# Calculated band gap, Young's modulus, density and bulk modulus of crystals that contain zinc

The following entries cover 7 crystals that contain zinc. Their band gap, Young's modulus, density and bulk modulus are calculated values, obtained with vdW-DF in SIESTA.

<table>
<tr><th>crystal</th><th>structure</th><th>band gap (eV)</th><th>Young's modulus (GPa)</th><th>density (g/cm³)</th><th>bulk modulus (GPa)</th></tr>
<tr><td>ZnCu</td><td>CsCl type</td><td>0.000</td><td>83.51</td><td>7.77</td><td>84.5</td></tr>
<tr><td>TaZnO3</td><td>cubic perovskite</td><td>0.000</td><td>171.03</td><td>7.56</td><td>191.9</td></tr>
<tr><td>LaZnAg</td><td>P-6m2</td><td>0.000</td><td>54.27</td><td>6.84</td><td>49.1</td></tr>
<tr><td>ZnO</td><td>rock salt</td><td>0.963</td><td>202.96</td><td>6.43</td><td>167.3</td></tr>
<tr><td>ZnO</td><td>zinc blende</td><td>1.010</td><td>131.83</td><td>5.25</td><td>139.3</td></tr>
<tr><td>ZnO</td><td>P4_2/mnm</td><td>1.141</td><td>108.50</td><td>5.04</td><td>123.2</td></tr>
<tr><td>ZnSiN2</td><td>R3m</td><td>0.662</td><td>216.54</td><td>4.52</td><td>152.0</td></tr>
</table>

There is a general tendency for the density to be lower in crystals with a larger band gap. The tendency does not hold for ZnO (zinc blende) and ZnSiN2. With a band gap of 1.010 eV, ZnO (zinc blende) exceeds ZnSiN2 (0.662 eV), while its density of 5.25 g/cm³ is higher than the 4.52 g/cm³ of ZnSiN2.